The table below contains 6 sheets that contain iron, together with their mean nearest-neighbour distance and net spin moment per atom as calculated in CP2K with LDA.

| crystal | form | mean nearest-neighbour distance (Å) | net moment per atom (μB) |
|---|---|---|---|
| MnFeTe2 | 2 layers | 2.5410 | 1.0 |
| CdFePBr | single layer | 2.4411 | 0.8 |
| ZnFePBr | single layer | 2.3575 | 0.7 |
| MnFePBr | single layer | 2.2813 | 1.0 |
| GaFeBr2O2 | single layer | 2.0978 | 0.0 |
| GaFeCl2O2 | single layer | 2.0410 | 0.0 |

As a general tendency, the mean nearest-neighbour distance is larger where the net spin moment per atom is larger. An exception is found in MnFePBr and CdFePBr: although the net spin moment per atom of MnFePBr is larger (1.0 μB against 0.8 μB), its mean nearest-neighbour distance is smaller than that of CdFePBr (2.2813 Å against 2.4411 Å). The mean nearest-neighbour distance is largest for MnFeTe2, at 2.5410 Å, and smallest for GaFeCl2O2, at 2.0410 Å.